Maximum atomic spin moment, change in volume per atom and distance to the site's neighbours for a set of point defects in crystals that contain sulfur

For 6 point defects in crystals that contain sulfur, the table gives the maximum atomic spin moment, change in volume per atom and distance to the site's neighbours as calculated with rev-vdW-DF2. The calculations were run in VASP 6.6.1.

| crystal | crystal structure | defect | max. spin moment of an atom (μB) | change in volume (%) | mean distance to neighbours (Å) |
|---|---|---|---|---|---|
| TiMoTe2S2 | P-6m2 | In-doped, cell of 24 atoms | 0.183 | 4.13 | 2.9763 |
| TaCrS4 | P-6m2 | Mn-doped, cell of 24 atoms | 1.273 | 0.15 | 2.3137 |
| VWS4 | P-6m2 | Fe-doped, cell of 24 atoms | 0.001 | −1.29 | 2.2953 |
| HgPbS2 | R3m | Cu-doped, cell of 28 atoms | 0.230 | −1.96 | 2.3163 |
| HfWSe2S2 | P3m1 | Cr-doped, cell of 24 atoms | 2.076 | −3.01 | 2.4552 |
| HfSnSe2S2 | P3m1 | Fe-doped, cell of 24 atoms | 1.640 | −3.05 | 2.4525 |

The change in volume per atom and the maximum atomic spin moment mostly move in opposite directions here: when the change in volume per atom is larger, the maximum atomic spin moment tends to be smaller. In-doped TiMoTe2S2 and Fe-doped VWS4 go against this. The change in volume per atom of In-doped TiMoTe2S2 is larger (4.13 % against −1.29 %), but its maximum atomic spin moment is larger than that of Fe-doped VWS4 (0.183 μB against 0.001 μB). Of all the crystals here, In-doped TiMoTe2S2 has the largest change in volume per atom (4.13 %), while Fe-doped HfSnSe2S2 has the smallest (−3.05 %).